The table lists the effective electron mass, density and lattice parameter a of 6 crystals of space group P31m, calculated with AM05 in SIESTA 5.4.2. Unlike the other columns, the mean atomic mass was derived from the formula rather than calculated.

| crystal | mean atomic mass (u) | electron mass (mₑ) | density (g/cm³) | a (Å) |
|---|---|---|---|---|
| Zn5CdTe6 | 100 | 0.09 | 5.575 | 7.598 |
| Zn6Te3Se2S | 80 | 0.10 | 5.248 | 7.200 |
| Mg3Zn3Te5Se | 82 | 0.13 | 4.587 | 7.561 |
| Mg3Zn3TeSe5 | 66 | 0.14 | 4.286 | 7.227 |
| Al5InSb6 | 82 | 0.15 | 4.448 | 7.634 |
| ScAl2In3N6 | 44 | 0.20 | 5.353 | 5.887 |

The mean atomic mass tended to fall as the effective electron mass rose. The tendency did not hold for Al5InSb6 compared with Zn6Te3Se2S: with a larger effective electron mass (0.15 mₑ against 0.10 mₑ), Al5InSb6 had a higher mean atomic mass, 82 u against 80 u.